### Gap between filled and empty levels, maximum atomic spin moment and maximum shift of a host atom for a set of point defects in crystals that contain oxygen

This table gives the gap between filled and empty levels, maximum atomic spin moment and maximum shift of a host atom of 9 point defects in crystals that contain oxygen. The figures were calculated, using r2SCAN+D3(BJ) within the unnamed code.

```
crystal     crystal structure                                                                defect  gap between filled and empty levels (eV)  max. spin moment of an atom (μB)  max. shift of a host atom (Å)
AgCNO                    Cmcm                                     C-on-N antisite, cell of 32 atoms                                       0.5                               0.2                           0.26
Ba2LaTaO6                 R-3                                          Ba vacancy, cell of 29 atoms                                       0.0                               0.3                           0.18
MgZnO2                   P3m1  Zn vacancy, +2% biaxial strain in the (0001) plane, cell of 35 atoms                                       0.0                               0.3                           0.45
ScZnInO4                  R3m                                          Zn vacancy, cell of 48 atoms                                       0.0                               0.3                           0.39
Zn2CdO3                  P3m1                            Zn vacancy (site 3 of 4), cell of 47 atoms                                       0.0                               0.4                           0.16
AlGaO3                    R32                                          Al vacancy, cell of 39 atoms                                       0.2                               0.5                           0.24
RbBe2BO3F2                R32                                           B vacancy, cell of 35 atoms                                       0.0                               0.7                           0.08
La5YO9                     Cm                            La vacancy (site 1 of 5), cell of 44 atoms                                       0.1                               0.8                           0.97
SrSc2O4                  Cmcm                                          Sc vacancy, cell of 41 atoms                                       0.0                               0.8                           0.32
```

Of the crystals listed, the La vacancy in La5YO9 has the largest maximum shift of a host atom (0.97 Å) and the B vacancy in RbBe2BO3F2 the smallest (0.08 Å). Sorting the crystals by gap between filled and empty levels does not bring any clear order to the maximum shift of a host atom.